# Comparing crystals of three elements by degree of spin polarisation near the Fermi level, maximum atomic spin moment and density of states near the Fermi level

Here we look at 7 crystals of three elements. For each one, the table gives the degree of spin polarisation near the Fermi level, maximum atomic spin moment and density of states near the Fermi level as calculated with revPBE using PySCF 2.15.1. For the geometry, the structures were taken as relaxed earlier with PBE.

```json
[
  {"crystal": "Gd3AlB", "structure": "Pm-3m", "degree of spin polarisation (%)": 63.1, "max. spin moment of an atom (μB)": 7.3, "DOS within 0.2 eV of the Fermi level (states/eV per atom)": 0.993},
  {"crystal": "Gd3AlC", "structure": "Pm-3m", "degree of spin polarisation (%)": 25.8, "max. spin moment of an atom (μB)": 7.2, "DOS within 0.2 eV of the Fermi level (states/eV per atom)": 0.517},
  {"crystal": "NdGaO3", "structure": "cubic perovskite", "degree of spin polarisation (%)": 90.6, "max. spin moment of an atom (μB)": 3.3, "DOS within 0.2 eV of the Fermi level (states/eV per atom)": 1.462},
  {"crystal": "CaMnSi", "structure": "P4/nmm", "degree of spin polarisation (%)": 34.0, "max. spin moment of an atom (μB)": 2.5, "DOS within 0.2 eV of the Fermi level (states/eV per atom)": 0.684},
  {"crystal": "Mn3GaN", "structure": "Pm-3m", "degree of spin polarisation (%)": 26.4, "max. spin moment of an atom (μB)": 1.2, "DOS within 0.2 eV of the Fermi level (states/eV per atom)": 0.779},
  {"crystal": "FeCoB2", "structure": "Amm2", "degree of spin polarisation (%)": 31.6, "max. spin moment of an atom (μB)": 1.2, "DOS within 0.2 eV of the Fermi level (states/eV per atom)": 0.615},
  {"crystal": "Al2CoCu", "structure": "P4/mmm", "degree of spin polarisation (%)": 9.5, "max. spin moment of an atom (μB)": 0.6, "DOS within 0.2 eV of the Fermi level (states/eV per atom)": 0.314}
]
```

As a general pattern, the degree of spin polarisation near the Fermi level tends to be higher where the density of states near the Fermi level is higher. Some crystals may not follow it. Not every pair follows it. Compare Mn3GaN and CaMnSi: the density of states near the Fermi level of Mn3GaN is 0.779 states/eV per atom, that of CaMnSi is 0.684 states/eV per atom, but for the degree of spin polarisation near the Fermi level we find 26.4 % for Mn3GaN and 34.0 % for CaMnSi, so the degree of spin polarisation near the Fermi level of Mn3GaN is lower. A quick scan shows that the density of states near the Fermi level ranges from 0.314 states/eV per atom for Al2CoCu up to 1.462 states/eV per atom for NdGaO3.